Calculated values of volume per atom and static permittivity across crystals of space group C2/c

The table below lists the volume per atom and static permittivity of 11 crystals of space group C2/c, calculated with PBEsol in the unnamed plane-wave code.

```
crystal    volume per atom (Å³)  static relative permittivity
CaMgSi2O6                 11.00                             9
CaZnSi2O6                 11.08                            10
LiNbO3                    11.94                            20
ThTi2O6                   11.96                            34
Ta2O5                     11.97                            32
YNbO4                     12.08                            21
NaLiNb2O6                 13.09                            14
LaNbO4                    13.58                            24
Ca2VN3                    13.69                            17
BiO2                      14.13                            30
KSbS2                     28.65                            15
```

There is no obvious connection between the volume per atom and the static permittivity of these crystals. Of the crystals listed, ThTi2O6 has the highest static permittivity (34) and CaMgSi2O6 the lowest (9). The mean static permittivity is 12 among the 3 crystals that contain calcium and 24 among the rest.